Calculated transverse speed of sound, longitudinal speed of sound and formation energy of crystals of three elements

This section collects the transverse speed of sound, longitudinal speed of sound and formation energy of 12 crystals of three elements. Every value was obtained from PBEsol calculations carried out in the unnamed code.

```
crystal	transverse speed of sound (km/s)	longitudinal speed of sound (km/s)	formation energy (eV/atom)
NbTlO4 (P2/c)	2.440	5.12	-1.8973
HfTa3C4 (Pmmm)	3.996	6.62	-0.7838
TiInN2 (P4/nmm)	4.280	7.34	-0.7073
NbVMo2 (F-43m)	3.007	6.15	-0.0804
Cd5Se4S (R3m)	1.695	3.68	-0.5782
ZnCuO2 (P-4m2)	2.222	5.61	-0.8917
Ga2GeO5 (C2/c)	3.383	6.73	-1.8188
CaHfN2 (I4_1/amd)	3.312	6.08	-1.6015
Sc5GaN6 (P-62m)	4.119	8.05	-1.6353
InNiCu2 (P4/mmm)	2.320	4.79	-0.0287
NbV5Ni2 (P-4m2)	3.588	6.74	-0.1285
Ru4Si3C (R3)	3.529	6.61	-0.2657
```

The formation energy ranges from -1.8973 eV/atom for NbTlO4 to -0.0287 eV/atom for InNiCu2. Comparing the formation energy with the longitudinal speed of sound across the table reveals no clear trend. Taking the 3 crystals that contain oxygen as one group, their mean formation energy comes to -1.5359 eV/atom, against -0.6455 eV/atom for all other crystals in the table.